Calculated maximum atomic spin moment, substitution energy and change in volume per atom of point defects in crystals that contain silicon

Below are 10 point defects in crystals that contain silicon with their maximum atomic spin moment, substitution energy and change in volume per atom. All values were calculated with PBE using VASP.

```
crystal     crystal structure                      defect  max. spin moment of an atom (μB)  substitution energy (eV)  change in volume (%)
MgSiO3                    R3c   F-doped, cell of 40 atoms                             0.320                     2.500                   4.5
TiSi2O6                  C222  Ga-doped, cell of 36 atoms                             0.112                     6.212                  −0.2
Si3GeSn2N8                 C2  Al-doped, cell of 28 atoms                             0.150                     0.959                   1.7
Si3GeO8                    P1  Al-doped, cell of 24 atoms                             0.187                     2.281                   2.7
ZrSiC2                   P3m1  La-doped, cell of 32 atoms                             0.303                     2.576                   2.3
CdSiN2                    R3m  Ag-doped, cell of 28 atoms                             0.159                     0.989                  −1.4
CoSi2                fluorite  Mn-doped, cell of 24 atoms                             1.299                     1.258                   1.0
Si3N4                   I-43d  In-doped, cell of 28 atoms                             0.081                     4.721                   4.8
SiGe3O8                  Cmmm  As-doped, cell of 24 atoms                             0.340                     6.404                  35.8
HfSiO4                  F-43m  Ga-doped, cell of 24 atoms                             0.101                     5.841                   4.3
```

Maximum atomic spin moment does not follow substitution energy in any clear way across these crystals. The largest maximum atomic spin moment in the table belongs to Mn-doped CoSi2 (1.299 μB), the smallest to In-doped Si3N4 (0.081 μB). Only neutral defects are considered, and atoms are taken from or given to the pure elements.